Calculated mean nearest-neighbour distance, degree of spin polarisation near the Fermi level and net spin moment per atom for crystals that contain iron

This table holds calculated values of mean nearest-neighbour distance, degree of spin polarisation near the Fermi level and net spin moment per atom for 15 crystals that contain iron. The calculations used TPSS and were run in VASP 6.6.1.

\begin{tabular}{lrrrr}
\hline
crystal & structure & mean nearest-neighbour distance (Å) & degree of spin polarisation (\%) & net moment per atom (μB) \\
\hline
FeO & rock salt & 2.14 & 99.6 & 2.0 \\
FeCoNi4Pt2 & Pmmm & 2.57 & 65.8 & 1.1 \\
FeNiP & P-62m & 2.22 & 64.9 & 0.4 \\
FeCo3 & Cu3Au type & 2.48 & 63.7 & 1.9 \\
HfVFe2 & Heusler & 2.59 & 62.4 & 0.3 \\
FeNi3 & Cu3Au type & 2.48 & 58.9 & 1.2 \\
FeCo & CsCl type & 2.44 & 57.9 & 2.3 \\
FeCo2NiB2 & Fmm2 & 2.11 & 52.7 & 0.8 \\
MnFeCoPt & P4mm & 2.51 & 51.2 & 2.2 \\
FePd3 & Cu3Au type & 2.73 & 51.2 & 1.1 \\
FeNiSb & P-62m & 2.52 & 51.0 & 0.7 \\
AlFe3 & Fm-3m & 2.47 & 50.4 & 1.5 \\
GaFe3 & Fm-3m & 2.47 & 44.4 & 1.5 \\
FeNi & P4/mmm & 2.49 & 43.7 & 1.6 \\
Fe3Si & Fm-3m & 2.40 & 3.8 & 1.2 \\
\hline
\end{tabular}

The degree of spin polarisation near the Fermi level spans from 3.8 % for Fe3Si to 99.6 % for FeO. We find no clear link between the degree of spin polarisation near the Fermi level and the net spin moment per atom for this set of crystals.